Calculated densities of states near the Fermi level of crystals of space group P3m1

We computed the densities of states near the Fermi level of 15 crystals of space group P3m1 with PBE in CP2K 2026.2. The values are listed below. The mean atomic mass is given for reference. It depends only on the formula and was not computed.

| crystal | mean atomic mass (u) | DOS within 0.2 eV of the Fermi level (states/eV per atom) |
|---|---|---|
| ZrHfTaO6 | 60.74 | 0.69 |
| WMoN2 | 76.95 | 0.66 |
| AlCoAg | 64.59 | 0.66 |
| AlWMoC | 79.70 | 0.62 |
| VCoRuSi6 | 42.16 | 0.52 |
| TiTaW2N4 | 81.57 | 0.49 |
| TiGaInAs3 | 76.20 | 0.48 |
| TiNbVN3 | 38.96 | 0.44 |
| CuAgSnBi | 124.78 | 0.40 |
| Al2CuRh2 | 64.67 | 0.39 |
| Ga2SbN | 68.80 | 0.36 |
| Ta2Mo2CN3 | 75.98 | 0.31 |
| Al3NiPt | 66.94 | 0.21 |
| Ge3C | 57.48 | 0.09 |
| In2BAs3 | 77.54 | 0.07 |

Knowing the mean atomic mass of a crystal in this set tells one little about its density of states near the Fermi level.